This brief covers 20 crystals that contain selenium. The effective hole mass and effective electron mass in the table come from my r2SCAN calculations in VASP. The geometries come from an earlier relaxation with rev-vdW-DF2.

<table>
<tr><th>crystal</th><th>structure</th><th>hole mass (mₑ)</th><th>electron mass (mₑ)</th></tr>
<tr><td>Pd2Pt2TeSe6S</td><td>P1</td><td>0.58</td><td>0.421</td></tr>
<tr><td>MoTeSe</td><td>P-6m2</td><td>0.99</td><td>0.693</td></tr>
<tr><td>ZrSn4Se2S8</td><td>P3m1</td><td>0.59</td><td>0.595</td></tr>
<tr><td>GeSnTeSe</td><td>Pmc2_1</td><td>0.31</td><td>0.184</td></tr>
<tr><td>Sn8Se5S3</td><td>Cm</td><td>0.26</td><td>0.209</td></tr>
<tr><td>Mo4Te6SeS</td><td>Pm</td><td>1.79</td><td>0.567</td></tr>
<tr><td>Ge4TeSe2S</td><td>Pm</td><td>0.49</td><td>0.239</td></tr>
<tr><td>GeBi2Te3Se</td><td>R3m</td><td>0.17</td><td>0.169</td></tr>
<tr><td>Ge2SnTeSe2</td><td>P3m1</td><td>0.11</td><td>0.329</td></tr>
<tr><td>Ge3SnSe4</td><td>Pm</td><td>0.36</td><td>0.226</td></tr>
<tr><td>GeSn4Se8S2</td><td>P3m1</td><td>1.03</td><td>0.490</td></tr>
<tr><td>HfPtSe2S2</td><td>Pm</td><td>0.81</td><td>0.511</td></tr>
<tr><td>Sn3Se5S</td><td>P3m1</td><td>0.66</td><td>0.312</td></tr>
<tr><td>BePbSeS</td><td>P6_3mc</td><td>0.37</td><td>0.360</td></tr>
<tr><td>Ge8TeSe5S2</td><td>Pm</td><td>0.41</td><td>0.260</td></tr>
<tr><td>GeBi3SbSe7</td><td>P3m1</td><td>0.18</td><td>0.159</td></tr>
<tr><td>Sn4TeSeS2</td><td>Pm</td><td>0.25</td><td>0.260</td></tr>
<tr><td>W2TeSe3</td><td>P3m1</td><td>0.99</td><td>0.491</td></tr>
<tr><td>ZnPbSeS</td><td>P6_3mc</td><td>0.53</td><td>0.315</td></tr>
<tr><td>Pb4TeSeS2</td><td>Pmm2</td><td>0.26</td><td>0.288</td></tr>
</table>

The largest effective hole mass in the table belongs to Mo4Te6SeS, at 1.79 mₑ, and the smallest to Ge2SnTeSe2, at 0.11 mₑ. On the whole, the effective hole mass follows the effective electron mass: a larger effective electron mass mostly comes with a larger effective hole mass. Ge2SnTeSe2 and Ge3SnSe4 do not fit the tendency. With 0.329 mₑ against 0.226 mₑ, Ge2SnTeSe2 has the larger effective electron mass, while its effective hole mass of 0.11 mₑ is smaller than the 0.36 mₑ of Ge3SnSe4. I find another exception in ZrSn4Se2S8 and GeSn4Se8S2: ZrSn4Se2S8 has the larger effective electron mass of the two (0.595 mₑ versus 0.490 mₑ) and still shows a smaller effective hole mass (0.59 mₑ versus 1.03 mₑ). These calculations do not show whether every one of these crystals can be made, and some exist only on paper.